For 7 crystals that contain gallium, the band gap, formation energy and mean nearest-neighbour distance were obtained from r2SCAN calculations carried out in VASP, and the results are compiled below.

| crystal | structure | band gap (eV) | formation energy (eV/atom) | mean nearest-neighbour distance (Å) |
|---|---|---|---|---|
| Ga7Ge5 | Cm | 0.00 | 0.21 | 2.6373 |
| GaTlTeSe | P4mm | 0.00 | -0.11 | 3.0693 |
| Ga4SbAs3 | R3m | 0.00 | -0.37 | 2.4737 |
| Al2Ga3InAs3N3 | P31m | 0.00 | -0.44 | 2.1033 |
| AlGa3P4 | P-4m2 | 1.88 | -0.58 | 2.3617 |
| GaAlN2 | I-42d | 3.43 | -1.17 | 1.9040 |
| SrCaNbGaO6 | I-4 | 4.03 | -3.00 | 2.0884 |

The formation energies range from -3.00 eV/atom for SrCaNbGaO6 to 0.21 eV/atom for Ga7Ge5. As a general tendency, crystals whose formation energy is higher have a smaller band gap.

The synthesisability of these crystals is not addressed by calculations of this type, and a number of them are purely hypothetical.